### Table of volume per atom, density of states near the Fermi level and density for crystals that contain titanium

This table holds volume per atom, density of states near the Fermi level and density for 10 crystals that contain titanium. The values come from AM05 calculations run in VASP. The mean atomic mass is fixed by the chemical formula rather than computed.

```
crystal,volume per atom (Å³),DOS within 0.2 eV of the Fermi level (states/eV per atom),density (g/cm³),mean atomic mass (u)
TiNbCN (R3m),10.3,0.34,6.7,42
TiNiGe2 (Pmn2_1),14.2,0.39,7.3,63
TiAlCuPt (F-43m),14.1,0.39,9.8,83
Ti2N (I4_1/amd),12.3,0.41,4.9,37
TiVO4 (I-4m2),11.0,0.53,4.1,27
TiVGe (I4/mmm),14.6,0.56,6.5,57
Ti2VSi3 (Amm2),13.6,0.65,4.7,38
Ti3Ir3Si2Ge (P-62m),14.5,0.68,10.8,94
TiNb2CN2 (Amm2),10.6,0.70,7.1,46
TiPt (CsCl type),15.4,1.41,13.1,121
```

The density and the mean atomic mass tend to rise together: a higher density usually comes with a higher mean atomic mass. TiNbCN and TiVGe go against this. The density is 6.7 g/cm³ for TiNbCN and 6.5 g/cm³ for TiVGe, while the mean atomic mass is 42 u for TiNbCN and 57 u for TiVGe, so TiNbCN has the lower mean atomic mass despite its higher density. Density is mean atomic mass over volume per atom, so the larger volume per atom of TiVGe (14.6 Å³ against 10.3 Å³ for TiNbCN) makes it less dense than TiNbCN despite its heavier atoms. For the density, the two ends of the table are TiVO4 at 4.1 g/cm³ and TiPt at 13.1 g/cm³.